This page collects the band gaps of 8 crystals of space group P31m, as calculated with RPBE in SIESTA. For the structures, we used geometries relaxed with PBEsol. The mean atomic mass depends only on the formula, so it is not an outcome of the calculations.

| crystal | mean atomic mass (u) | band gap (eV) |
|---|---|---|
| Na6S5O | 26.2 | 0.987 |
| Al5InN6 | 27.8 | 3.302 |
| Ga5InN6 | 45.6 | 1.599 |
| AlIn5N6 | 57.1 | 0.496 |
| AlGa5As6 | 68.8 | 0.879 |
| Ga5InAs6 | 76.1 | 0.474 |
| AlGa3In2As6 | 76.3 | 0.332 |
| Ga5SbAs6 | 76.7 | 0.000 |

Crystals with a higher mean atomic mass mostly show a smaller band gap, with some exceptions. This does not hold for Al5InN6 and Na6S5O. The mean atomic mass of Al5InN6 is higher (27.8 u against 26.2 u), but its band gap of 3.302 eV is larger than the 0.987 eV of Na6S5O. The band gap is largest for Al5InN6 and smallest for Ga5SbAs6, at 3.302 eV and 0.000 eV respectively. The 3 crystals that contain nitrogen have a mean band gap of 1.799 eV, compared with 0.534 eV for the rest. Measured band gaps are usually larger than those calculated with RPBE.